# Work function, surface energy and density of states near the Fermi level, computed for films with (100) faces that contain silver

VASP calculations with PBEsol supplied the work function, surface energy and density of states near the Fermi level of the 8 films with (100) faces that contain silver tabulated below.

```
crystal,crystal structure,film,work function (eV),surface energy (J/m²),DOS within 0.2 eV of the Fermi level (states/eV per atom)
CoAgIr(100),Imm2,6.7 Å,4.44,2.318,1.312
ZrAg(100),P4/nmm,6.9 Å,3.57,1.828,0.939
NiCu2Ag(100),I-4m2,5.5 Å,4.79,1.724,0.722
NiAg2Sn(100),Pmn2_1,4.6 Å,4.42,0.919,0.581
CuAgPdSn(100),Pmn2_1,4.5 Å,4.47,1.016,0.554
AgIrGe2(100),Pmn2_1,5.5 Å,4.36,1.072,0.496
Ba2CoAg2Se2O2(100),I4/mmm,6.0 Å,3.61,0.832,0.358
Cu2AgAuSn2(100),I4mm,6.2 Å,4.44,0.925,0.329
```

In this set the work function is largest for NiCu2Ag(100) (4.79 eV) and smallest for ZrAg(100) (3.57 eV). Sorting the table by work function does not bring the surface energies into any clear order. Split by whether they contain copper, the crystals give mean work functions of 4.57 eV for the 3 that do and 4.08 eV for the others.